Crystals with the rock-salt structure and their calculated density of states near the Fermi level and Fermi velocity

We take 9 crystals with the rock-salt structure and compare their density of states near the Fermi level and Fermi velocity, calculated with AM05 using Elk. Structure relaxation was done first, with PBEsol, and the values here build on those structures. The mean atomic mass column comes from the formula alone, not from the calculations.

```
crystal  DOS within 0.2 eV of the Fermi level (states/eV per atom)  mean atomic mass (u)  mean Fermi velocity (×10⁵ m/s)
SnP                                                            0.3                    75                           14.21
CuSe                                                           0.5                    71                            8.58
LaS                                                            0.6                    85                            6.99
SnSb                                                           0.4                   120                           13.76
ScS                                                            0.5                    39                            7.53
CuS                                                            0.5                    48                            7.89
CuTe                                                           0.5                    96                            9.58
CuO                                                            0.7                    40                            4.71
NbAs                                                           0.9                    84                            5.48
```

Density of states near the Fermi level and Fermi velocity roughly move against each other: where the density of states near the Fermi level is higher, the Fermi velocity is mostly lower. Take NbAs and CuO: the density of states near the Fermi level is higher for NbAs (0.9 states/eV per atom against 0.7 states/eV per atom), but the Fermi velocity is higher (5.48 ×10⁵ m/s against 4.71 ×10⁵ m/s). Looking at Fermi velocity, the range runs from 4.71 ×10⁵ m/s for CuO up to 14.21 ×10⁵ m/s for SnP. Swap one element for the next one down the group and the Fermi velocity goes up: CuO 4.71 ×10⁵ m/s, CuS 7.89 ×10⁵ m/s, CuSe 8.58 ×10⁵ m/s, CuTe 9.58 ×10⁵ m/s.